## Calculated shear modulus, Poisson's ratio and bulk modulus of crystals that contain aluminium

The table below lists the shear modulus, Poisson's ratio and bulk modulus of 9 crystals that contain aluminium, all calculated with PBE+D4 in VASP 6.6.1.

```
crystal,shear modulus (GPa),Poisson's ratio,bulk modulus (GPa)
AlP (zinc blende),47,0.27,89.3
Al3InP4 (P-43m),42,0.28,83.0
AlAs (wurtzite),39,0.28,73.6
AlInP2 (P-4m2),38,0.29,77.2
Al5AuS8 (F-43m),36,0.33,95.9
AlIn3P4 (P-43m),34,0.29,71.0
GaAlSb2 (P-4m2),30,0.27,53.8
AlSb (zinc blende),29,0.27,55.0
InAlSb2 (P-4m2),24,0.29,48.6
```

As a rule, though not without exceptions, a crystal with a higher shear modulus in this table also has a higher bulk modulus. Compare Al3InP4 with Al5AuS8: the shear modulus is higher for Al3InP4 (42 GPa against 36 GPa), while the bulk modulus is lower (83.0 GPa against 95.9 GPa). Splitting the table helps here: crystals that contain antimony (3 of them) average 28 GPa in shear modulus, the remaining ones 39 GPa.